## Computed basal-plane product of resistivity and mean free path, phonon-limited resistivity at 300 K and Young's modulus for a set of crystals that contain copper

A table of 9 crystals that contain copper is given below, with the basal-plane product of resistivity and mean free path, phonon-limited resistivity at 300 K and Young's modulus of each. These quantities were computed with PBEsol, and the unnamed code was used for the calculations.

```json
[
  {"crystal": "Cu5Ag (P4/mmm)", "basal-plane product of resistivity and mean free path (×10⁻¹⁶ Ω m²)": 7.3, "resistivity from phonons at 300 K (μΩ cm)": 2.2, "Young's modulus (GPa)": 134},
  {"crystal": "In2CuAu (P-3m1)", "basal-plane product of resistivity and mean free path (×10⁻¹⁶ Ω m²)": 8.4, "resistivity from phonons at 300 K (μΩ cm)": 8.0, "Young's modulus (GPa)": 51},
  {"crystal": "CuAg2Sn (I-4m2)", "basal-plane product of resistivity and mean free path (×10⁻¹⁶ Ω m²)": 11.2, "resistivity from phonons at 300 K (μΩ cm)": 9.4, "Young's modulus (GPa)": 68},
  {"crystal": "CuMo (P4/mmm)", "basal-plane product of resistivity and mean free path (×10⁻¹⁶ Ω m²)": 4.7, "resistivity from phonons at 300 K (μΩ cm)": 10.2, "Young's modulus (GPa)": 175},
  {"crystal": "NbAlCuAg (P4mm)", "basal-plane product of resistivity and mean free path (×10⁻¹⁶ Ω m²)": 12.0, "resistivity from phonons at 300 K (μΩ cm)": 10.4, "Young's modulus (GPa)": 173},
  {"crystal": "Cu2Ir (I4/mmm)", "basal-plane product of resistivity and mean free path (×10⁻¹⁶ Ω m²)": 5.3, "resistivity from phonons at 300 K (μΩ cm)": 10.7, "Young's modulus (GPa)": 213},
  {"crystal": "TaAlNiCu (P4mm)", "basal-plane product of resistivity and mean free path (×10⁻¹⁶ Ω m²)": 6.0, "resistivity from phonons at 300 K (μΩ cm)": 18.8, "Young's modulus (GPa)": 180},
  {"crystal": "AlCu2Ru (P-3m1)", "basal-plane product of resistivity and mean free path (×10⁻¹⁶ Ω m²)": 6.9, "resistivity from phonons at 300 K (μΩ cm)": 20.7, "Young's modulus (GPa)": 195},
  {"crystal": "Ta2AlCu (P4/mmm)", "basal-plane product of resistivity and mean free path (×10⁻¹⁶ Ω m²)": 8.1, "resistivity from phonons at 300 K (μΩ cm)": 27.6, "Young's modulus (GPa)": 188}
]
```

In general, the Young's modulus tends to be higher where the phonon-limited resistivity at 300 K is higher. This is a tendency, not a strict rule. The trend does not hold everywhere. Compared with Cu2Ir, Ta2AlCu has a higher phonon-limited resistivity at 300 K (27.6 μΩ cm against 10.7 μΩ cm), but its Young's modulus is lower (188 GPa against 213 GPa). Of all crystals in the table, Cu2Ir has the highest Young's modulus, 213 GPa, while In2CuAu has the lowest Young's modulus, 51 GPa. When the mean Young's modulus is taken separately, 184 GPa is obtained for the 4 crystals that contain aluminium and 128 GPa for the others.